## Table of mean nearest-neighbour distance, minimum direct gap and formation energy for crystals of space group I4/mmm

The table lists the mean nearest-neighbour distance, minimum direct gap and formation energy of 6 crystals of space group I4/mmm, as calculated with PBEsol in Quantum ESPRESSO.

| crystal | mean nearest-neighbour distance (Å) | minimum direct gap (eV) | formation energy (eV/atom) |
|---|---|---|---|
| Ba2MgI2Cl4 | 2.67 | 3.58 | −2.0857 |
| K2ZnCl2F2 | 2.24 | 4.68 | −2.0546 |
| Ba3Sc2O6 | 2.20 | 2.01 | −3.1287 |
| CaTa2Bi2O9 | 2.09 | 2.66 | −2.4213 |
| Nb2O5 | 1.91 | 1.01 | −2.5861 |
| Na2PdH4 | 1.88 | 2.15 | −0.2799 |

In most cases, the minimum direct gap is larger where the mean nearest-neighbour distance is larger. The tendency is not followed by Ba2MgI2Cl4 and K2ZnCl2F2. Although the mean nearest-neighbour distance of Ba2MgI2Cl4 is larger (2.67 Å against 2.24 Å), its minimum direct gap is smaller than that of K2ZnCl2F2 (3.58 eV against 4.68 eV).